Computed elastic constant C33 and maximum zone-centre phonon frequency without LO shift of crystals that contain nitrogen

Calculations with MACE-MPA-0, run in MACE, gave the elastic constant C33 and maximum zone-centre phonon frequency without LO shift of 17 crystals that contain nitrogen, which are listed in the table.

```
crystal     structure  C33 (GPa)  max. phonon at Γ, no LO shift (cm⁻¹)
AlGa2BN4         P3m1      457.5                                  1028
ScTaNO          P-6m2      518.5                                   540
MgGeN2            R3m      277.6                                   783
HfTiCN         P4/mmm      573.1                                   558
TiMoN2         P4/mmm      534.4                                   424
TaNbN2         P4/mmm      583.8                                   417
RbScCdN2        P-4m2       61.3                                   473
Al2Ga4As5N       P3m1      134.2                                   524
Zr2HfTaN4       P-6m2      506.7                                   623
Al2PN            P3m1      255.9                                   642
HfW3Mo2N6       P-3m1      782.7                                   601
ZnSi2GeN4         I-4      178.1                                   872
RbScCuN2        P-4m2       93.0                                   474
MgCd2N2        I4/mmm      167.7                                   624
HfW5CN5          P3m1      778.8                                   565
Al3GaInN5         R3m      385.8                                   812
ZrHf2Cr2N5        R3m      332.6                                   474
```

Of the crystals in the table, AlGa2BN4 had the highest maximum zone-centre phonon frequency without LO shift, at 1028 cm⁻¹, and TaNbN2 the lowest maximum zone-centre phonon frequency without LO shift, at 417 cm⁻¹. Comparing the elastic constant C33 with the maximum zone-centre phonon frequency without LO shift gave no clear pattern for the crystals in the table. Among the crystals in the table, 3 contain gallium. Their mean maximum zone-centre phonon frequency without LO shift came to 788 cm⁻¹, while the remaining crystals averaged 576 cm⁻¹.